This page collects 11 crystals of four elements together with their minimum direct gap, bulk modulus, shear modulus and effective hole mass, which we calculated with PBEsol using VASP.

| crystal | minimum direct gap (eV) | bulk modulus (GPa) | shear modulus (GPa) | hole mass (mₑ) |
|---|---|---|---|---|
| K6ZnCdH10 (I-42m) | 3.49 | 18 | 12.22 | 1.8 |
| Na4TlBrCl4 (R-3m) | 3.84 | 24 | 12.79 | 4.2 |
| MgZnCd2S4 (R3m) | 1.51 | 63 | 19.89 | 0.4 |
| Cd4SiGeO8 (P3m1) | 1.02 | 108 | 27.65 | 1.4 |
| AlGa2Ag3S6 (P31c) | 1.24 | 85 | 28.90 | 0.6 |
| Zn2AlCuS4 (I-42m) | 1.71 | 84 | 35.24 | 0.6 |
| Ga4SbAs2P (I-42m) | 0.46 | 68 | 41.81 | 0.1 |
| AlGa4AsP4 (Imm2) | 1.36 | 82 | 49.62 | 0.2 |
| Y2ScInN4 (C2/m) | 1.37 | 179 | 108.88 | 0.6 |
| NaLiB2C2 (P-6m2) | 0.95 | 148 | 123.43 | 0.6 |
| ScAl3Ga2N6 (C2/m) | 2.95 | 239 | 166.76 | 0.6 |

On the whole, the bulk modulus follows the shear modulus: where the shear modulus is higher, the bulk modulus tends to be higher too. Ga4SbAs2P and Cd4SiGeO8 break the pattern: Ga4SbAs2P has the higher shear modulus of the two (41.81 GPa versus 27.65 GPa), and still its bulk modulus (68 GPa) is lower than that of Cd4SiGeO8 (108 GPa).